What follows is a table of 14 films with (0001) faces together with their density of states near the Fermi level and work function. The values are not measured but calculated, using LDA as implemented in CP2K. Before these calculations were made, the structures had been relaxed with a different method, PBEsol.

```
crystal,crystal structure,film,DOS within 0.2 eV of the Fermi level (states/eV per atom),work function (eV)
MgNi4S6(0001),R-3,10.7 Å,0.7,5.2
InCu3O2(0001),R-3m,9.7 Å,0.1,5.0
Co3Si(0001),P6_3/mmc,3.9 Å,1.2,4.9
Cu3Sn2Pb3(0001),–,"11 Å, Cu at the surface",0.5,4.7
Zr(0001),hcp,12.8 Å,1.3,4.6
VSi2(0001),P6_222,10.5 Å,0.7,4.6
Ge3Sn2Pb3(0001),–,"11 Å, Ge at the surface",0.5,4.5
Ti3Sn(0001),P6_3/mmc,4.7 Å,2.0,4.5
AlMoSi(0001),P3_212,11.0 Å,0.6,4.5
Mn3Sn(0001),P6_3/mmc,8.5 Å,1.1,4.4
CrSn2(0001),P6_422,5.0 Å,0.6,4.4
SnPb3(0001),–,"11 Å, Pb at the surface",0.5,4.3
La(0001),P6_3/mmc,5.9 Å,1.5,3.6
V2O3(0001),R-3c,4.7 Å,0.8,3.3
```

If one sets the density of states near the Fermi level against the work function, no consistent pattern emerges for these crystals.